For 12 films that contain silicon, the electron affinity, minimum direct gap and ionisation energy were calculated at the PBE0@PBE level using GPAW 26.7.0. The results are collected in the following table. The crystal structures were relaxed beforehand with PBE.

\begin{tabular}{lrrrrr}
\hline
crystal & crystal structure & film & electron affinity (eV) & minimum direct gap (eV) & ionisation energy (eV) \\
\hline
SiO2(100) & I4\_1/amd & 7.1 Å & 2.0 & 7.2 & 9.00 \\
LiAgSi4N6(110) & – & 9 Å, Ag at the surface & 2.1 & 4.9 & 6.08 \\
HfSiO4(110) & F-43m & 5.8 Å & 3.7 & 3.4 & 7.10 \\
SiSe2(110) & I-42d & 6.0 Å & 3.7 & 3.5 & 7.19 \\
SiCO4(010) & Cc & 3.9 Å & 1.3 & 8.8 & 10.00 \\
ZrSiO4(110) & I4\_1/amd & 7.1 Å & 2.6 & 6.9 & 9.44 \\
SnSiO4(010) & Cmmm & 13.0 Å & 5.2 & 3.9 & 9.01 \\
SiGe5(100) & I-4m2 & 8.1 Å, H-capped & 2.9 & 2.4 & 5.21 \\
SiGeN2O(100) & P2\_1 & 9.7 Å & 3.1 & 5.1 & 8.11 \\
SiGeO4(001) & P2\_1 & 21.4 Å & 4.7 & 5.2 & 9.91 \\
SiSnC2(11-20) & P3m1 & 6.7 Å & 3.7 & 2.2 & 5.85 \\
SiC(11-20) & wurtzite & 6.2 Å, H-capped & 1.2 & 5.1 & 6.29 \\
\hline
\end{tabular}

The minimum direct gap ranges from 2.2 eV for SiSnC2(11-20) to 8.8 eV for SiCO4(010). Crystals with a higher ionisation energy tend to have a larger minimum direct gap as well.

An exception: SnSiO4(010) has a higher ionisation energy than SiC(11-20) (9.01 eV and 6.29 eV), but the minimum direct gap of SnSiO4(010), 3.9 eV, is smaller than that of SiC(11-20), 5.1 eV. Split the table into the 7 crystals that contain oxygen and the rest. The mean minimum direct gap is 5.8 eV for the first group and 3.6 eV for the second. Compare SiO2(100) and SnSiO4(010). Their ionisation energies are close (9.00 eV and 9.01 eV), while their minimum direct gaps are not (7.2 eV and 3.9 eV).